## Crystals with the rock-salt structure: densities

This table collects calculated densities for 16 crystals with the rock-salt structure. The calculations were carried out in VASP with PBE. The column for mean atomic mass follows from the formula alone and did not need any calculation.

```
crystal,mean atomic mass (u),density (g/cm³)
TaSi,104.52,10.2
VHg,125.77,9.6
GdN,85.63,9.2
TlH,102.69,8.9
CuMo,79.75,8.6
PbSe,143.09,7.9
MoP,63.46,6.9
ZrS,61.64,5.7
AsI,100.91,5.7
VI,88.92,5.7
CdBr,96.16,5.3
SnS,75.38,5.0
SrO,51.81,4.9
ZnS,48.72,4.9
BaB,74.07,4.1
SiCl,31.77,2.3
```

TaSi comes out with the highest density in the table, 10.2 g/cm³, whilst SiCl has the lowest density, 2.3 g/cm³. Crystals whose density is higher mostly turn out to have a higher mean atomic mass as well. One exception concerns CuMo and AsI. The density is higher for CuMo (8.6 g/cm³) than for AsI (5.7 g/cm³), while the mean atomic mass of CuMo, at 79.75 u, is lower than that of AsI, at 100.91 u. The volume per atom of AsI is 29.2 Å³, whereas that of CuMo is 15.4 Å³. This is why AsI is less dense even though its atoms are heavier, as density is simply the mean atomic mass divided by the volume per atom. Another case that does not fit is MoP against CdBr. Although MoP has the higher density, at 6.9 g/cm³ rather than 5.3 g/cm³, its mean atomic mass of 63.46 u is lower than the 96.16 u calculated for CdBr. Although the atoms of CdBr are heavier, it is the less dense of the two because they take up more room, with a volume per atom of 30.3 Å³ compared with 15.2 Å³ for MoP. Density is the mean atomic mass divided by the volume per atom, so this fully accounts for the difference.

It is worth bearing in mind that volumes from PBE tend to be slightly larger than measured, which makes the densities slightly too low.